**Table of mean nearest-neighbour distances for crystals that contain aluminium**

This table holds calculated mean nearest-neighbour distances for 8 crystals that contain aluminium. The method was PET-MAD-S 1.6, run in UPET 0.3.1. The mean atomic mass was worked out from the formula. The calculations did not produce it.

\begin{tabular}{lrrr}
\hline
crystal & structure & mean atomic mass (u) & mean nearest-neighbour distance (Å) \\
\hline
AlBN2 & Cm & 16 & 1.5822 \\
NaAlBrN & R3m & 36 & 2.1089 \\
InAlN2 & P-6m2 & 42 & 2.0607 \\
Al4CuRu & P2\_1/m & 45 & 2.4800 \\
AlGa3AsP3 & P3m1 & 50 & 2.3787 \\
Al3Pd4Ge & R3 & 72 & 2.5748 \\
Al2In4As5N & Cm & 75 & 2.3694 \\
AlTl3 & P-6m2 & 160 & 3.2067 \\
\hline
\end{tabular}

In mean nearest-neighbour distance, AlTl3 leads the table with 3.2067 Å. AlBN2 comes last with 1.5822 Å. Where the mean atomic mass is higher, the mean nearest-neighbour distance is mostly larger too. Al2In4As5N and Al4CuRu break the tendency. With 75 u, the mean atomic mass of Al2In4As5N is higher than the 45 u of Al4CuRu. Its mean nearest-neighbour distance, 2.3694 Å, is smaller than the 2.4800 Å of Al4CuRu.

Some of these crystals exist only on paper. Calculations of this kind do not show which can be made.